**Minimum direct gaps of crystals that contain oxygen**

For 11 crystals that contain oxygen, the minimum direct gaps were calculated with LDA using SIESTA 5.4.2 and are given below. Before the present calculations, all structures had been relaxed using PBE. The column of mean atomic mass is taken from the formulae and does not depend on the calculations. These results do not indicate whether every crystal listed can be made, and some of the crystals exist only on paper.

```
crystal	minimum direct gap (eV)	mean atomic mass (u)
KBe2BO3F2 (R32)	5.8	17
Ba2SrHf3O9 (Cmmm)	3.7	69
Y2O3 (Pbcn)	4.2	45
BiFeO3 (R3c)	0.9	63
Zr2HfO6 (Immm)	3.4	51
WO3 (P-42_1m)	1.0	58
Hf2In2O7 (C2/m)	2.4	64
Nb2Pb2O7 (Fd-3m)	1.1	65
Sr3CaNb2O9 (P-3m1)	2.8	42
ScGa2InO6 (Cm)	1.8	40
HfO2 (Pca2_1)	4.3	70
```

The minimum direct gap and the mean atomic mass vary largely independently of each other in the table. The largest minimum direct gap in the table is found for KBe2BO3F2 (5.8 eV), the smallest for BiFeO3 (0.9 eV).